Calculations with VASP 6.6.1 at the PBE level supply the electronic permittivity, transverse speed of sound and elastic constant C44 of the 13 crystals of space group P4/mmm assembled in the table.

| crystal | electronic relative permittivity | transverse speed of sound (km/s) | C44 (GPa) |
|---|---|---|---|
| RbNaTa2O6 | 5.489 | 3.82 | 68.8 |
| KTlI2 | 4.555 | 1.08 | 3.4 |
| HfAl2GeO6 | 6.946 | 4.19 | 111.7 |
| Ag2ClF | 4.628 | 1.00 | 2.8 |
| CdPbF4 | 3.158 | 1.64 | 8.5 |
| Ca6SbPCl6 | 4.464 | 3.05 | 17.8 |
| K2BrCl | 2.387 | 1.67 | 3.1 |
| ZrHfGe2O6 | 8.355 | 3.41 | 48.6 |
| HfAl2SnO6 | 6.788 | 4.04 | 127.2 |
| Sr2ZrPbO6 | 4.977 | 3.38 | 59.9 |
| BaSn2PbO6 | 5.513 | 3.24 | 80.7 |
| Zr2SnPbO6 | 7.219 | 3.29 | 58.4 |
| HfAl2PbO6 | 6.269 | 3.73 | 130.7 |

The highest electronic permittivity in the set belongs to ZrHfGe2O6 (8.355), and the lowest to K2BrCl (2.387). The data suggest that the transverse speed of sound is generally higher in crystals whose electronic permittivity is higher.

One pair that goes against it is Zr2SnPbO6 and RbNaTa2O6. Although Zr2SnPbO6 has the higher electronic permittivity, 7.219 compared with 5.489, its transverse speed of sound of 3.29 km/s is lower than the 3.82 km/s of RbNaTa2O6. Likewise, Ag2ClF has a higher electronic permittivity than K2BrCl, with 4.628 against 2.387, but its transverse speed of sound of 1.00 km/s is nonetheless lower than that of K2BrCl, which is 1.67 km/s.

Some of the crystals considered here exist only on paper, and calculations of this kind do not reveal whether all of them can be made.